## Crystals that contain niobium, calculated volume per atom and density of states near the Fermi level

Each row gives volume per atom and density of states near the Fermi level for one of 9 crystals that contain niobium. The values come from r2SCAN+D3(BJ) calculations in VASP.

```
crystal             volume per atom (Å³)  DOS within 0.2 eV of the Fermi level (states/eV per atom)
NbInTe2Se2 (P-6m2)                 25.58                                                      1.148
NbAlTe2Se2 (P-6m2)                 23.99                                                      1.074
NbGaTe2Se2 (P-6m2)                 23.95                                                      1.096
NbSnSe2S2 (Cm)                     23.37                                                      0.412
NbTeS (P-6m2)                      22.74                                                      1.099
NbSbS4 (Cm)                        21.88                                                      0.184
TiNbS4 (P-6m2)                     19.31                                                      0.469
NbWMoS6 (Cm)                       18.19                                                      0.304
NbH5 (I4/m)                         5.92                                                      0.288
```

NbInTe2Se2 and NbH5 mark the two ends of the volume per atom range. The value is 25.58 Å³ for NbInTe2Se2 and 5.92 Å³ for NbH5. The density of states near the Fermi level and the volume per atom tend to increase together in this table. The tendency does not hold for NbTeS and NbAlTe2Se2. Here NbTeS has the higher density of states near the Fermi level, 1.099 states/eV per atom against 1.074 states/eV per atom, but a smaller volume per atom, 22.74 Å³ against 23.99 Å³. Down the group, with only one element changed, the volume per atom changes direction along the way: NbAlTe2Se2 23.99 Å³, NbGaTe2Se2 23.95 Å³, NbInTe2Se2 25.58 Å³.